# Results for point defects in crystals that contain selenium: distance to the site's neighbours, change in volume per atom and substitution energy

For 9 point defects in crystals that contain selenium, the table shows the distance to the site's neighbours, change in volume per atom and substitution energy. These were obtained from PBE+D3(BJ) calculations in GPAW.

```
crystal    crystal structure                                                              defect  mean distance to neighbours (Å)  change in volume (%)  substitution energy (eV)
ZrHfSnSe6               P3m1                                          Te-doped, cell of 36 atoms                           2.8733                   0.9                     0.822
NbMo3Se8                Imm2                                          Bi-doped, cell of 24 atoms                           2.7776                   5.7                     4.127
W2Se3S                 P-6m2                                           I-doped, cell of 36 atoms                           2.7741                   0.9                     1.723
GaInSeS                 P3m1                                          Cl-doped, cell of 32 atoms                           2.7229                   0.5                     0.612
ZrHfTe3Se               P3m1                                          As-doped, cell of 36 atoms                           2.6318                  -0.7                     0.806
WSnSeS3                 P3m1  As-doped, −1% biaxial strain in the (0001) plane, cell of 24 atoms                           2.5818                  -1.8                     1.338
W3MoSe3S5               P3m1                                          Cl-doped, cell of 36 atoms                           2.5042                  -0.7                     0.994
NbMoSe3S                P3m1                                           P-doped, cell of 36 atoms                           2.4358                   0.0                     1.963
Al4TeSe2S               P3m1                                          As-doped, cell of 32 atoms                           2.4162                  -1.2                     1.729
```

At the top of the range in substitution energy stands Bi-doped NbMo3Se8, with 4.127 eV. At the bottom stands Cl-doped GaInSeS, with 0.612 eV. No clear link between the substitution energy and the distance to the site's neighbours can be seen here. If only the 3 crystals that contain molybdenum are counted, the mean substitution energy is 2.361 eV. The other crystals give a mean of 1.172 eV. Each defect is neutral. Its energy is given for atoms exchanged with the pure elements.